The net spin moment per atom, degree of spin polarisation near the Fermi level and density of states near the Fermi level of crystals with the Heusler structure

Here we look at 15 crystals with the Heusler structure. For each one, the table gives the net spin moment per atom, degree of spin polarisation near the Fermi level and density of states near the Fermi level, calculated with r2SCAN using GPAW. A different method, PBEsol, was used earlier to relax the crystal structures.

```
crystal	net moment per atom (μB)	degree of spin polarisation (%)	DOS within 0.2 eV of the Fermi level (states/eV per atom)
MnNi2Sb	1.05	14.54	0.5
MnGaPt2	1.07	15.65	0.4
MnFe2Ge	1.40	18.96	0.9
FeRu2Sn	1.08	22.78	0.5
MnNi2Sn	1.10	24.15	0.5
MnNi2Si	1.05	25.84	0.5
MnGaCo2	1.07	27.32	0.6
FeOs2Sn	1.07	42.56	0.5
FeIr2Sn	1.15	57.24	1.1
FeCoPt2	1.51	63.21	0.7
Fe2ReSi	0.71	64.69	0.6
FeCoNi2	1.58	70.55	0.9
TiAl2Ru	0.15	74.94	0.9
MnCo2Si	1.25	99.74	0.3
TaMn2Al	0.50	99.84	0.7
```

The largest net spin moment per atom belongs to FeCoNi2 (1.58 μB), and the smallest to TiAl2Ru (0.15 μB). The density of states near the Fermi level does not follow the net spin moment per atom in any clear way for these crystals. On average, the net spin moment per atom is 1.35 μB for the 4 crystals that contain cobalt and 0.94 μB for the remaining ones.